The table below gives density of states near the Fermi level and layer spacing for 11 sheets that contain bromine. All values were obtained from PBE+D3(BJ) calculations carried out in VASP.

```
crystal,form,DOS within 0.2 eV of the Fermi level (states/eV per atom),layer spacing (Å)
Hg2PBr,3 layers,0.1,7.3354
MoPBr,4 layers,0.4,6.1702
VAsBr,"parallel, As over Br",0.6,6.7274
PtBrCl,"parallel, Br over Cl",2.0,6.1148
NbVAs2Br2,2 layers,0.7,6.3272
VBrClO,3 layers,0.3,6.1665
LaBr2,3 layers,1.5,6.8850
NbBrN,"turned 180°, Br over Br",1.3,5.5263
Ni2PBr2Cl,2 layers,0.4,7.4947
LaZrBr2,2 layers,1.1,9.8079
ZrTiBr2,"turned 180°, Br over Ti",0.6,9.3184
```

The layer spacing does not follow the density of states near the Fermi level in any evident way here. Of all entries, LaZrBr2 shows the largest layer spacing and NbBrN the smallest, at 9.8079 Å and 5.5263 Å respectively.